# Table of films that contain lithium with their computed ionisation energy and minimum direct gap

The table below lists 9 films that contain lithium with their ionisation energy and minimum direct gap. All of these values come from PBE calculations run in CP2K.

| crystal | crystal structure | film | ionisation energy (eV) | minimum direct gap (eV) |
|---|---|---|---|---|
| Li3Bi(10-11) | P6_3/mmc | 11.2 Å | 3.311 | 0.7 |
| LiO(11-20) | P6_3/mmc | 7.9 Å | 4.734 | 1.8 |
| LiGaTe2(11-20) | R3m | 11.0 Å | 4.771 | 0.6 |
| Li6TeO6(10-11) | R-3 | 10.0 Å | 5.228 | 2.6 |
| LiCuCl2(110) | – | 7 Å, Cu at the surface | 5.324 | 1.2 |
| Li2ZrO3(010) | C2/c | 13.6 Å | 5.467 | 3.0 |
| LiAgCl2(110) | – | 7 Å, Ag at the surface | 6.008 | 2.4 |
| CsLiTeO4(100) | I-4 | 12.1 Å | 6.660 | 2.7 |
| LiNbO3(11-20) | R3c | 10.4 Å | 6.729 | 3.1 |

Of all the crystals here, LiNbO3(11-20) has the largest minimum direct gap, at 3.1 eV, and LiGaTe2(11-20) has the smallest, at 0.6 eV. As a rough pattern, crystals with a higher ionisation energy also tend to have a larger minimum direct gap, though not every pair follows it. One pair that breaks the pattern is LiGaTe2(11-20) and Li3Bi(10-11). The ionisation energy of LiGaTe2(11-20) is 4.771 eV and that of Li3Bi(10-11) is 3.311 eV, yet the minimum direct gap of LiGaTe2(11-20), 0.6 eV, is smaller than the 0.7 eV of Li3Bi(10-11). A quick split helps here: the 5 crystals that contain oxygen come to 2.6 eV in mean minimum direct gap, the others to 1.2 eV. LiO(11-20) and LiGaTe2(11-20) have nearly the same ionisation energy, 4.734 eV and 4.771 eV, but their minimum direct gap differs clearly: 1.8 eV against 0.6 eV.